This table lists the change in volume per atom and distance to the site's neighbours of 20 point defects in crystals that contain indium. All values were calculated with PET-MAD-S 1.6 in UPET.

<table>
<tr><th>crystal</th><th>crystal structure</th><th>defect</th><th>change in volume (%)</th><th>mean distance to neighbours (Å)</th></tr>
<tr><td>ScInN2</td><td>Pmmn</td><td>25% Mg</td><td>-1.14</td><td>2.28</td></tr>
<tr><td>AlInAsP</td><td>Pmm2</td><td>Ga-doped, cell of 24 atoms</td><td>-0.08</td><td>2.41</td></tr>
<tr><td>In3AsP2</td><td>P3m1</td><td>8.33% Zn</td><td>-2.19</td><td>2.43</td></tr>
<tr><td>GaInAsP</td><td>C222</td><td>Ge-doped, −2.4% biaxial strain in the (110) plane, cell of 32 atoms</td><td>0.20</td><td>2.43</td></tr>
<tr><td>In2Cu2Se3S</td><td>C2</td><td>8.33% As</td><td>-0.14</td><td>2.46</td></tr>
<tr><td>Ga3In3SbAs5</td><td>Pm</td><td>Zn-doped, cell of 24 atoms</td><td>-0.64</td><td>2.47</td></tr>
<tr><td>Ga3In3As4P2</td><td>C222</td><td>Si-doped, cell of 24 atoms</td><td>0.53</td><td>2.47</td></tr>
<tr><td>Ga2In2SbP3</td><td>Amm2</td><td>16.7% Si</td><td>0.42</td><td>2.50</td></tr>
<tr><td>Al2In3P5</td><td>R3m</td><td>Ge-doped, cell of 30 atoms</td><td>1.12</td><td>2.51</td></tr>
<tr><td>GaIn2P3</td><td>P3m1</td><td>8.33% Ge</td><td>1.05</td><td>2.55</td></tr>
<tr><td>In6SbAs5</td><td>Pm</td><td>Ge-doped, cell of 24 atoms</td><td>0.00</td><td>2.60</td></tr>
<tr><td>InAs</td><td>I-4m2</td><td>25% Cd, −3% biaxial strain in the (001) plane</td><td>0.18</td><td>2.61</td></tr>
<tr><td>In3AsPN</td><td>P3m1</td><td>Se-doped, cell of 24 atoms</td><td>1.27</td><td>2.67</td></tr>
<tr><td>GaIn2Sb2As</td><td>P3m1</td><td>Se-doped, cell of 36 atoms</td><td>-0.64</td><td>2.70</td></tr>
<tr><td>AlInSbAs</td><td>R3m</td><td>Pb-doped, cell of 28 atoms</td><td>1.17</td><td>2.81</td></tr>
<tr><td>In4CuAg</td><td>I422</td><td>Ni-doped, cell of 24 atoms</td><td>-0.82</td><td>2.81</td></tr>
<tr><td>In2Au</td><td>antifluorite</td><td>6.25% Ag</td><td>-0.88</td><td>2.89</td></tr>
<tr><td>In5BiSb4</td><td>R3m</td><td>Pb-doped, cell of 30 atoms</td><td>1.08</td><td>2.95</td></tr>
<tr><td>InAg3</td><td>P-6m2</td><td>8.33% Au</td><td>0.02</td><td>2.99</td></tr>
<tr><td>Mg2AlIn</td><td>P2/m</td><td>Si-doped, cell of 32 atoms</td><td>-0.50</td><td>3.07</td></tr>
</table>

Now compare distance to the site's neighbours and change in volume per atom. In this table there is no clear relation between them. Start with the extremes. Si-doped Mg2AlIn has the largest distance to the site's neighbours in the table, at 3.07 Å. ScInN2 with 25% Mg has the smallest, at 2.28 Å. Take Se-doped In3AsPN and Se-doped GaIn2Sb2As. By distance to the site's neighbours they are almost twins, at 2.67 Å and 2.70 Å. By change in volume per atom they differ clearly, at 1.27 % and -0.64 %.